Band gap, ionisation energy, mean nearest-neighbour distance and electron affinity for a set of films that contain fluorine

For 11 films that contain fluorine, the band gap, ionisation energy, mean nearest-neighbour distance and electron affinity were calculated with LDA using GPAW 26.7.0. The results are given below.

| crystal | crystal structure | film | band gap (eV) | ionisation energy (eV) | mean nearest-neighbour distance (Å) | electron affinity (eV) |
|---|---|---|---|---|---|---|
| NaYF4(11-20) | R-3m | 3.8 Å | 6.5 | 8.3 | 2.12 | 1.79 |
| RbGaF4(100) | I-4m2 | 3.7 Å | 4.5 | 8.0 | 2.03 | 3.54 |
| CdF2(110) | fluorite | 11.2 Å | 2.9 | 7.6 | 2.25 | 4.78 |
| Cs2ZrF6(10-10) | P-3m1 | 10.7 Å | 6.8 | 7.6 | 2.19 | 0.77 |
| Sr2CaF6(11-20) | P-3m1 | 3.9 Å | 6.0 | 7.4 | 2.27 | 1.39 |
| NaF(001) | rock salt | 4.5 Å | 5.8 | 7.2 | 2.25 | 1.36 |
| LuOF(0001) | R-3m | 12.4 Å | 4.6 | 6.9 | 2.22 | 2.30 |
| RbKF2(001) | – | 11 Å, K at the surface | 5.4 | 6.5 | 2.60 | 1.10 |
| RbF(001) | rock salt | 5.5 Å | 5.0 | 6.0 | 2.65 | 0.97 |
| SnF2(111) | fluorite | 16.7 Å | 3.0 | 5.6 | 2.32 | 2.60 |
| BaCuTeF(100) | P4/nmm | 4.3 Å | 0.8 | 3.7 | 2.52 | 2.86 |

The band gap ranges from 0.8 eV for BaCuTeF(100) to 6.8 eV for Cs2ZrF6(10-10). In most cases, a larger band gap goes with a smaller electron affinity. The tendency does not hold for NaYF4(11-20) and RbF(001). Although NaYF4(11-20) has the larger band gap, 6.5 eV compared with 5.0 eV, its electron affinity of 1.79 eV is larger than the 0.97 eV of RbF(001).